Take 9 crystals that contain aluminium. Their volume per atom and minimum direct gap were worked out with PBEsol in VASP 6.6.1, and that is what the table shows. The mean atomic mass column is different from the others, since it comes straight from the formula rather than from any calculation.

| crystal | structure | mean atomic mass (u) | volume per atom (Å³) | minimum direct gap (eV) |
|---|---|---|---|---|
| AlIn2Sb2P | Cm | 88.5 | 29.385 | 0.230 |
| Al2Se3 | Cc | 58.2 | 24.549 | 1.839 |
| KAl4IO6 | P6/mmm | 30.8 | 20.115 | 1.780 |
| Zr2AlTlO6 | Amm2 | 51.0 | 17.769 | 3.100 |
| BaAlPO3F2 | P-62c | 35.2 | 14.197 | 0.510 |
| AlGaIn2N4 | Pc | 47.8 | 12.989 | 0.876 |
| ScAlIn2O6 | P-6m2 | 39.8 | 11.884 | 2.421 |
| Al7GaN8 | P3m1 | 23.2 | 10.575 | 3.471 |
| Sc2Al2InN5 | I4/mmm | 32.9 | 10.509 | 0.713 |

Of all the crystals here, the volume per atom is largest for AlIn2Sb2P (29.385 Å³) and smallest for Sc2Al2InN5 (10.509 Å³). There is a tendency here: where the volume per atom is larger, the mean atomic mass is usually higher too. An exception is KAl4IO6: its volume per atom is larger than that of AlGaIn2N4 (20.115 Å³ against 12.989 Å³), yet its mean atomic mass is lower (30.8 u against 47.8 u). If you split the table, the 3 crystals that contain nitrogen come to a mean volume per atom of 11.358 Å³, and the rest to 19.650 Å³.